**Calculated formation energy and mean nearest-neighbour distance for a set of crystals that contain copper**

Using rSCAN within GPAW 26.7.0, we calculated the formation energy and mean nearest-neighbour distance of 16 crystals that contain copper. The results are collected in the table. The mean atomic mass listed in the table is derived from the composition rather than from the calculations.

| crystal | formation energy (eV/atom) | mean atomic mass (u) | mean nearest-neighbour distance (Å) |
|---|---|---|---|
| TiCu2 (P6/mmm) | -0.104 | 58.3 | 2.4662 |
| Ba2Cu2AsP (P-6m2) | -0.856 | 84.6 | 2.7654 |
| CuRu (WC type) | 0.334 | 82.3 | 2.6162 |
| ScAlCu2O4 (P-3m1) | -2.363 | 32.9 | 1.8903 |
| CuSn2 (fluorite) | 0.106 | 100.3 | 2.7846 |
| Cu2Ru (CdI2 type) | 0.202 | 76.1 | 2.5536 |
| Ca2Cu2AsP (P-6m2) | -0.950 | 52.2 | 2.5963 |
| Cu2Rh (CdI2 type) | 0.038 | 76.7 | 2.5497 |
| CuBS2 (I-42d) | -0.463 | 34.6 | 2.0262 |
| Cu3SbS4 (I-43m) | 0.231 | 55.1 | 2.4715 |
| Cd2Cu2AsP (P-6m2) | 0.029 | 76.3 | 2.5353 |
| LaCu2 (P6/mmm) | -0.198 | 88.7 | 2.7070 |
| AlCuPt (half-Heusler) | -0.287 | 95.2 | 2.4754 |
| CuBSeS (I2_12_12_1) | -0.313 | 46.3 | 2.0670 |
| Cu2W (P6/mmm) | 0.409 | 103.6 | 2.4607 |
| ScGaCu2O4 (P-3m1) | -2.029 | 38.2 | 1.8959 |

The mean nearest-neighbour distance generally follows the mean atomic mass, being larger in crystals whose mean atomic mass is higher. A counterexample is given by Cu2W and Ca2Cu2AsP. With a mean atomic mass of 103.6 u, Cu2W exceeds Ca2Cu2AsP (52.2 u) in this respect, but its mean nearest-neighbour distance, 2.4607 Å, is smaller than the 2.5963 Å found for Ca2Cu2AsP.